I ran PBE calculations in GPAW for 10 point defects in crystals that contain tin. The table gives their distance to the site's neighbours and change in volume per atom.

```
crystal     crystal structure                      defect  mean distance to neighbours (Å)  change in volume (%)
Cu2ZnSnS4               I-42m  In-doped, cell of 32 atoms                           2.5154                 2.508
SiGe2Sn                  P3m1                      25% Sb                           2.6650                 0.485
Cu3Ag3Sn2                Pmm2                    16.7% Au                           2.9335                 0.208
Ba2TiSnO6               Fm-3m  Hf-doped, cell of 40 atoms                           2.1066                 0.328
LiAuSn               P6_3/mmc                      25% Cd                           3.1532                 3.501
Si3Ge3SnC                  Cm  In-doped, cell of 32 atoms                           2.2796                −0.165
Ge7Sn                    Pmm2  As-doped, cell of 32 atoms                           2.5593                −0.393
Si5Ge2SnC4               P3m1  As-doped, cell of 36 atoms                           2.3972                 4.624
Si5Ge2Sn                  R3m  In-doped, cell of 32 atoms                           2.5512                −0.264
AuSn4                    Ccce                    16.7% Ag                           2.9327                 0.400
```

As-doped Si5Ge2SnC4 has the largest change in volume per atom in the table, at 4.624 %. As-doped Ge7Sn has the smallest, at −0.393 %. In this set, the distance to the site's neighbours doesn't follow the change in volume per atom in any clear direction.